# Formation energy, volume per atom and density of crystals of space group Cm from calculation

Calculations with VASP at the PBEsol level yielded the formation energy, volume per atom and density reported below for 7 crystals of space group Cm. Unlike the other columns, the mean atomic mass was obtained from the formula rather than from the calculations.

| crystal | formation energy (eV/atom) | mean atomic mass (u) | volume per atom (Å³) | density (g/cm³) |
|---|---|---|---|---|
| In4Ag5Sn | 0.00 | 112 | 20.82 | 8.9 |
| Ba3SrCu4O8 | -1.76 | 55 | 15.62 | 5.9 |
| Ga12BiSb4AsP6 | -0.18 | 75 | 23.89 | 5.2 |
| Al4GaInP6 | -0.48 | 40 | 21.14 | 3.1 |
| Zn2CdO3 | -1.29 | 49 | 13.21 | 6.1 |
| YScInN3 | -1.24 | 48 | 12.71 | 6.3 |
| Ta3Nb3AsP5 | -0.99 | 88 | 15.76 | 9.2 |

The largest volume per atom in the table is found for Ga12BiSb4AsP6, at 23.89 Å³, and the smallest for YScInN3, at 12.71 Å³. The formation energy and the volume per atom tend to increase together, so that crystals whose formation energy is higher mostly show a larger volume per atom.

Not all pairs follow the trend. For YScInN3, the formation energy is higher than for Ba3SrCu4O8 (-1.24 eV/atom against -1.76 eV/atom), while the volume per atom of YScInN3 (12.71 Å³) is smaller than that of Ba3SrCu4O8 (15.62 Å³). A mean volume per atom of 20.26 Å³ is found for the 3 crystals that contain phosphorus, against 15.59 Å³ for the remaining crystals.